The table below lists the effective electron mass, minimum direct gap, formation energy and mean nearest-neighbour distance of 12 crystals of three elements, calculated with LDA in GPAW.

| crystal | structure | electron mass (mₑ) | minimum direct gap (eV) | formation energy (eV/atom) | mean nearest-neighbour distance (Å) |
|---|---|---|---|---|---|
| Ge3Sn3N8 | Pm | 0.180 | 0.89 | -0.08 | 1.897 |
| Mg3TeS2 | P3m1 | 0.228 | 1.24 | -1.24 | 2.471 |
| LiInBr4 | Cmmm | 0.266 | 1.45 | -1.33 | 2.620 |
| InB3P4 | I-42m | 0.289 | 0.57 | -0.11 | 2.033 |
| Al4AsP3 | Pmm2 | 0.298 | 1.30 | -0.57 | 2.364 |
| LiAlBr4 | Cmmm | 0.310 | 2.28 | -1.52 | 2.480 |
| Si7GeC8 | F-43m | 0.312 | 1.39 | -0.17 | 1.882 |
| Al3GaP4 | P-43m | 0.451 | 1.48 | -0.55 | 2.353 |
| Si2GeO6 | C2 | 0.514 | 4.79 | -2.64 | 1.638 |
| BaTiO3 | cubic perovskite | 0.539 | 1.87 | -3.48 | 2.137 |
| Si2CO6 | C2 | 0.543 | 6.43 | -2.42 | 1.481 |
| KAuCl4 | I4/mcm | 0.724 | 1.37 | -1.06 | 2.417 |

KAuCl4 shows the largest effective electron mass in the set, 0.724 mₑ, while the smallest effective electron mass, 0.180 mₑ, is found for Ge3Sn3N8. The data suggest a general tendency: where the minimum direct gap is larger, the effective electron mass is usually larger too. An exception is LiAlBr4. Its minimum direct gap (2.28 eV) is larger than that of KAuCl4 (1.37 eV), yet its effective electron mass, 0.310 mₑ, is smaller than the 0.724 mₑ of KAuCl4. Averaged over the 3 crystals that contain oxygen, the effective electron mass is 0.532 mₑ. The remaining crystals average 0.340 mₑ. With minimum direct gap values of 1.39 eV and 1.37 eV, Si7GeC8 and KAuCl4 are almost indistinguishable in this respect, whereas their effective electron mass values, 0.312 mₑ and 0.724 mₑ, are clearly distinct.